# Table: band gaps for crystals that contain magnesium

The table summarizes the band gaps computed for 21 crystals that contain magnesium, using the PBE method as implemented in ABINIT. Keep in mind where the structures come from. They were relaxed earlier with PBEsol. Do not count the mean atomic mass among the results. You can work it out from the formula.

```
crystal	mean atomic mass (u)	band gap (eV)
MgBe3 (P-6m2)	12.8	0.000
Mg2Be9Ga (P-62m)	16.6	0.000
MgO (zinc blende)	20.2	3.619
MgBe9Ga2 (P-62m)	20.4	0.000
Mg2Zn3O5 (Imm2)	32.5	1.631
MgAlInO4 (R3m)	32.9	2.680
MgGa2GeN4 (Pmm2)	36.6	1.029
SrMgSO (R3m)	40.0	2.379
MgZn2S3 (R3m)	41.9	2.435
Mg3ZnSe2S2 (P4/mmm)	45.0	0.000
Mg3Sb2P4 (P-43m)	48.9	0.000
Mg3CdSe2S2 (Cmm2)	50.9	2.224
MgSe (rock salt)	51.6	1.819
Mg4TeSe3 (P-43m)	57.7	2.150
MgZnCd4N4 (P4/mmm)	59.5	0.000
Mg2Cd2HgS5 (R3m)	63.4	0.978
MgZrGaRu (F-43m)	71.6	0.000
MgNb3 (Pm-3n)	75.8	0.000
MgZrRuSn (F-43m)	83.8	0.000
MgCdTe2 (I-42d)	98.0	1.619
MgCd2HgTe4 (I-4)	120.0	0.773
```

In this table, knowing the mean atomic mass of a crystal tells you little about its band gap. The two are not clearly linked.